This table covers 8 sheets that contain sulfur. The mean nearest-neighbour distance and effective electron mass shown for each were computed with PBE+D3(BJ), and the runs were done in CP2K.

```
crystal            form  mean nearest-neighbour distance (Å)  electron mass (mₑ)
LuBiS2O    single layer                                 2.46               0.160
Ga2SeS     single layer                                 2.42               0.195
In4TeSe2S  single layer                                 2.65               0.198
SnSeS      single layer                                 2.66               0.340
GeSn3S8    single layer                                 2.53               0.393
SnS2           2 layers                                 2.60               0.394
GeSnS4         2 layers                                 2.47               0.395
GaS        single layer                                 2.35               0.541
```

Of all the crystals listed, GaS has the largest effective electron mass (0.541 mₑ) and LuBiS2O the smallest (0.160 mₑ). We see no clear trend linking the mean nearest-neighbour distance to the effective electron mass in this set. Crystals that contain selenium, 3 in this table, average 0.244 mₑ in effective electron mass, while the others average 0.377 mₑ.